Let's start with the table. It has 11 point defects in crystals that contain hafnium, and the change in volume per atom, substitution energy and distance to the site's neighbours for each come from calculations with PBEsol in Quantum ESPRESSO.

```
crystal     crystal structure                      defect  change in volume (%)  substitution energy (eV)  mean distance to neighbours (Å)
HfWO5                      Cc  Ta-doped, cell of 28 atoms                  0.22                    -0.660                             2.01
HfTiO4                 Pmn2_1  Sc-doped, cell of 24 atoms                  2.62                     2.082                             2.04
HfTaC2                   R-3m  Ti-doped, cell of 28 atoms                 -1.20                     0.300                             2.24
Hf2CN                    P2/m   H-doped, cell of 24 atoms                  0.01                     2.914                             2.33
HfTiCN                    R3m   P-doped, cell of 28 atoms                  3.45                     1.204                             2.39
ZrHfN2                 P4/mmm  As-doped, cell of 32 atoms                  4.32                     5.238                             2.47
ZrHf5N6                  P2/m  As-doped, cell of 24 atoms                  5.61                     5.221                             2.48
HfWN2                   P-6m2  Cl-doped, cell of 36 atoms                  2.96                     4.864                             2.49
Zr3HfSi4S4               I4mm  Se-doped, cell of 24 atoms                  1.07                     0.624                             2.72
Hf2S                 P6_3/mmc   I-doped, cell of 24 atoms                  2.46                     3.575                             2.79
HfMo2             cubic Laves  Ti-doped, cell of 24 atoms                 -0.75                     0.550                             3.12
```

Now compare change in volume per atom with substitution energy: crystals with a larger change in volume per atom mostly have a higher substitution energy too. Against the trend, P-doped HfTiCN has a larger change in volume per atom than I-doped Hf2S, 3.45 % against 2.46 %, and a substitution energy that is lower, 1.204 eV against 3.575 eV. There is another exception in Ta-doped HfWO5 and Ti-doped HfMo2. Of the two, Ta-doped HfWO5 has the larger change in volume per atom, 0.22 % against -0.75 %, yet its substitution energy is lower than that of Ti-doped HfMo2: -0.660 eV compared with 0.550 eV. The 5 crystals that contain nitrogen have a mean substitution energy of 3.888 eV, and the rest have one of 1.079 eV.

The energies below are for neutral defects, with atoms exchanged with the pure elements.